**Crystals that contain oxygen: density, volume per atom and formation energy**

For 9 crystals that contain oxygen, the table gives density, volume per atom and formation energy. The values come from MACE-MPA-0 calculations that I run in MACE 0.3.16. Unlike the other columns, the mean atomic mass follows directly from the formula.

```
crystal	structure	mean atomic mass (u)	density (g/cm³)	volume per atom (Å³)	formation energy (eV/atom)
Zn2As2O7	C2/m	35.69	4.72	12.55	-1.4442
AuSbP2O7	C2	44.79	5.26	14.14	-1.7157
CsLaSn2O6	I-42m	60.52	6.97	14.41	-2.1032
Mg4ZnO5	R-3m	24.26	4.13	9.75	-2.5539
Ba3SrZr2Sn2O12	I4mm	55.57	6.20	14.87	-2.8531
SrCu4PbO4	I-4m2	61.30	6.63	15.36	-1.1223
LuSc2BiO6	P4/mmm	56.99	7.21	13.12	-2.6327
La2O3	P6/mmm	65.16	4.73	22.90	-3.3612
Al2SeO2	I4/mmm	32.99	4.40	12.45	-1.9396
```

The volume per atom is largest for La2O3, at 22.90 Å³, and smallest for Mg4ZnO5, at 9.75 Å³. On the whole, the mean atomic mass rises with the volume per atom: where the volume per atom is larger, the mean atomic mass tends to be higher too. Against this tendency, AuSbP2O7 has a larger volume per atom than LuSc2BiO6 (14.14 Å³ against 13.12 Å³) and yet a lower mean atomic mass (44.79 u against 56.99 u).